**Table of calculated elastic constant C12, Debye temperature and formation energy for crystals of space group P3m1**

The table below lists the elastic constant C12, Debye temperature and formation energy of 18 crystals of space group P3m1, calculated at the PET-OMAD-S level with UPET 0.3.1.

| crystal | C12 (GPa) | elastic Debye temperature (K) | formation energy (eV/atom) |
|---|---|---|---|
| TiNb3Si2C6 | 127.4 | 520 | 0.01 |
| YInN2 | 116.0 | 321 | -0.81 |
| VSi3C4 | 115.8 | 881 | -0.13 |
| ScAl2InN4 | 113.5 | 547 | -1.10 |
| Zr2Ta2CN | 95.2 | 369 | -0.92 |
| CuAsS2 | 69.4 | 308 | -0.17 |
| Sc2CS | 69.1 | 302 | -0.86 |
| Al2Ga3InP6 | 54.9 | 392 | -0.40 |
| Y3Sc2InP6 | 52.2 | 383 | -1.31 |
| Si3Ge3PbC | 48.6 | 352 | 0.32 |
| CdHg3TeS3 | 45.5 | 150 | -0.26 |
| MgZn3Te2S2 | 43.0 | 256 | -0.71 |
| Cd4TeSe2S | 42.0 | 180 | -0.51 |
| Al2InSbAs2 | 37.8 | 262 | -0.22 |
| Al2GaBiAs2 | 36.9 | 253 | -0.15 |
| AlIn5Sb4P2 | 31.6 | 211 | -0.09 |
| In3SbAs2 | 31.5 | 210 | -0.14 |
| BaAlGeH | 31.3 | 326 | -0.55 |

The highest formation energy in the table is found for Si3Ge3PbC, at 0.32 eV/atom, and the lowest for Y3Sc2InP6, at -1.31 eV/atom. Within this table, the formation energy and the elastic constant C12 show no clear relation to each other.